Table: minimum optical phonon frequency, mean nearest-neighbour distance and maximum zone-centre phonon frequency without LO shift of crystals of space group Fm-3m that contain carbon

Below are 7 crystals of space group Fm-3m that contain carbon. For each one, the table gives minimum optical phonon frequency, mean nearest-neighbour distance and maximum zone-centre phonon frequency without LO shift. The values come from PBEsol calculations in the unnamed code.

```
crystal    min. optical phonon at Γ (cm⁻¹)  mean nearest-neighbour distance (Å)  max. phonon at Γ, no LO shift (cm⁻¹)
Y6Al2C                                  46                                2.591                                   452
Mg2Sc6C                                 56                                2.455                                   458
In2Ni6C                                 94                                2.060                                   633
Nb6AlSnC2                              −82                                2.322                                   664
Ni6Cu2C                                122                                1.995                                   685
Zn2Ni6C                                128                                2.005                                   701
ThC12                                 −679                                1.574                                   982
```

Compare mean nearest-neighbour distance and maximum zone-centre phonon frequency without LO shift. In most cases, the crystal with the larger mean nearest-neighbour distance has the lower maximum zone-centre phonon frequency without LO shift. The tendency does not hold for Nb6AlSnC2 and In2Ni6C. The mean nearest-neighbour distance is 2.322 Å for Nb6AlSnC2 and 2.060 Å for In2Ni6C. The maximum zone-centre phonon frequency without LO shift is 664 cm⁻¹ for Nb6AlSnC2 and 633 cm⁻¹ for In2Ni6C, so higher for Nb6AlSnC2. The mean nearest-neighbour distance ranges from 1.574 Å for ThC12 to 2.591 Å for Y6Al2C. The table lists phonon frequencies. Negative numbers here mark imaginary frequencies. These show that the structure is unstable in this form.